### Calculated maximum atomic spin moment and gap between filled and empty levels of point defects in crystals that contain fluorine

For 17 point defects in crystals that contain fluorine, the table gives maximum atomic spin moment and gap between filled and empty levels as calculated with PBE in VASP. The crystal structures come from an earlier relaxation with PBEsol.

```
crystal,crystal structure,defect,max. spin moment of an atom (μB),gap between filled and empty levels (eV)
CsNiF3,P6_3/mmc,"Ni vacancy, cell of 29 atoms",1.919,0.1
ZrPbS2F2,–,"Zr-on-Pb antisite, sheet, cell of 24 atoms",0.753,0.0
K2PtF6,P-3m1,"H interstitial, cell of 28 atoms",0.657,1.0
LaOF,P4/nmm,"La interstitial, cell of 25 atoms",0.510,0.3
SrCaF4,R-3m,"In-doped, −1.5% biaxial strain in the (0001) plane, cell of 24 atoms",0.493,0.1
Ba2BrClF2,P4mm,"Se-doped, cell of 24 atoms",0.483,0.3
PbBrF,P4/nmm,"S-doped, cell of 24 atoms",0.453,0.3
Tl2SiF6,Fm-3m,"Tl vacancy, cell of 35 atoms",0.444,0.0
PbF2,R-3m,"25% Bi, −3% biaxial strain in the (111) plane",0.397,0.0
AlTlF4,I4/mcm,"S-doped, cell of 24 atoms",0.370,0.0
BaClF,P4/nmm,"Ba vacancy, cell of 23 atoms",0.243,0.0
AlF3,ReO3 type,11.1% Zn,0.180,0.0
RbMgF3,P6_3/mmc,"Rb vacancy (site 1 of 2), cell of 29 atoms",0.180,0.0
GaF3,R-3c,"F vacancy, cell of 31 atoms",0.154,0.0
CsBrF4,Immm,"Cs vacancy, cell of 23 atoms",0.120,0.0
RbBF4,Cmcm,"Rb vacancy, cell of 35 atoms",0.100,0.0
LiF,rock salt,"Li vacancy, cell of 31 atoms",0.079,0.0
```

The maximum atomic spin moment is largest for the Ni vacancy in CsNiF3 and smallest for the Li vacancy in LiF, at 1.919 μB and 0.079 μB. As a rule, where the gap between filled and empty levels is larger, the maximum atomic spin moment is larger too. S-doped PbBrF and the Zr-on-Pb antisite in ZrPbS2F2 run against this: S-doped PbBrF has the larger gap between filled and empty levels (0.3 eV against 0.0 eV), yet its maximum atomic spin moment is smaller (0.453 μB against 0.753 μB).